**Table of band gaps, crystals of space group Cmcm**

Calculations with mBJ in VASP 6.6.1 gave the band gaps shown here. The set covers 9 crystals of space group Cmcm. Relaxation of the structures preceded these runs and used r2SCAN. Mean atomic mass is a property of the formula, not an output of the calculations.

<table>
<tr><th>crystal</th><th>mean atomic mass (u)</th><th>band gap (eV)</th></tr>
<tr><td>Ag2Se</td><td>98</td><td>1.2</td></tr>
<tr><td>WO3</td><td>58</td><td>2.5</td></tr>
<tr><td>VAlO4</td><td>24</td><td>3.7</td></tr>
<tr><td>SrSnO3</td><td>51</td><td>3.9</td></tr>
<tr><td>BaSrZrO4</td><td>54</td><td>4.1</td></tr>
<tr><td>CaTeO4</td><td>39</td><td>4.7</td></tr>
<tr><td>CaSeO4</td><td>31</td><td>6.4</td></tr>
<tr><td>Al2SiO5</td><td>20</td><td>7.8</td></tr>
<tr><td>CaSO4</td><td>23</td><td>8.3</td></tr>
</table>

In most cases, where the band gap is larger, the mean atomic mass is lower. The trend fails for BaSrZrO4 against VAlO4. Band gap: 4.1 eV and 3.7 eV. Mean atomic mass: 54 u and 24 u. The mean atomic mass of BaSrZrO4 is higher despite the larger band gap. Of all entries, CaSO4 shows the largest band gap, 8.3 eV. At the other end is Ag2Se, with 1.2 eV. CaSO4 8.3 eV, CaSeO4 6.4 eV, CaTeO4 4.7 eV. Here one element moves down its group, and the band gap falls each time. Split the table by whether the crystals contain calcium. The 3 that do have a mean band gap of 6.5 eV. The others have 3.9 eV.